The table lists 13 crystals that contain oxygen together with their effective electron mass and minimum direct gap, calculated with LDA in SIESTA.

| crystal | electron mass (mₑ) | minimum direct gap (eV) |
|---|---|---|
| Sr2SnPbO6 (I4/m) | 0.238 | 1.0 |
| Ag4WO4 (I4/mmm) | 0.250 | 1.0 |
| Na3LiO2 (R-3m) | 0.326 | 1.1 |
| ZnSnO3 (R32) | 0.190 | 1.3 |
| Li2MgNb2O7 (I4/mmm) | 0.407 | 2.0 |
| SrSnO3 (cubic perovskite) | 0.186 | 2.0 |
| Zn2SiSnO6 (R3) | 0.263 | 2.2 |
| NaZnCO3F (P-6m2) | 0.430 | 2.3 |
| Ba2TaBiO6 (R-3) | 0.460 | 2.5 |
| Li2TaNbO6 (R-3) | 0.600 | 3.0 |
| LiNbO3 (C2/m) | 1.221 | 3.4 |
| Hf2SiSnO8 (I-4m2) | 0.593 | 3.4 |
| ZrHfO4 (P2_1) | 1.287 | 3.7 |

Of all crystals listed, ZrHfO4 has the largest effective electron mass (1.287 mₑ) and SrSnO3 the smallest (0.186 mₑ). Crystals with a larger effective electron mass tend to have a larger minimum direct gap as well.

A counterexample is provided by Ag4WO4 and SrSnO3. The effective electron mass is 0.250 mₑ for Ag4WO4 and 0.186 mₑ for SrSnO3, so that of Ag4WO4 is larger. The minimum direct gap is 1.0 eV for Ag4WO4 and 2.0 eV for SrSnO3, so that of Ag4WO4 is smaller. The 5 crystals that contain tin have a mean effective electron mass of 0.294 mₑ. For the remaining crystals the mean is 0.623 mₑ.